# Films with (110) faces that contain sulfur and their calculated ionisation energy, band gap and electron affinity

Here are 6 films with (110) faces that contain sulfur with their ionisation energy, band gap and electron affinity. Every value comes from an HSE06 calculation in VASP. The crystal structures were relaxed beforehand with r2SCAN, a different method from the one used here.

| crystal | crystal structure | film | ionisation energy (eV) | band gap (eV) | electron affinity (eV) |
|---|---|---|---|---|---|
| CuInS2(110) | I-42d | 3.9 Å | 6.1 | 2.461 | 3.610 |
| ZnCu2GeSe2S2(110) | Pmn2_1 | 10.0 Å | 5.6 | 2.112 | 3.509 |
| HgS(110) | zinc blende | 4.2 Å | 6.1 | 2.075 | 4.019 |
| TiSnS4(110) | Imma | 10.0 Å | 6.8 | 1.731 | 5.098 |
| Ga2GeS(110) | I-42d | 11.9 Å | 5.3 | 1.534 | 3.746 |
| GaInS3(110) | C2/m | 11.0 Å | 6.2 | 1.092 | 5.081 |

CuInS2(110) has the largest band gap in the table, 2.461 eV, while GaInS3(110) has the smallest, 1.092 eV. As the band gap goes up, the electron affinity mostly goes down. The trend fails for CuInS2(110) and ZnCu2GeSe2S2(110). CuInS2(110) leads in band gap, 2.461 eV to 2.112 eV, and yet its electron affinity of 3.610 eV is larger than the 3.509 eV of ZnCu2GeSe2S2(110).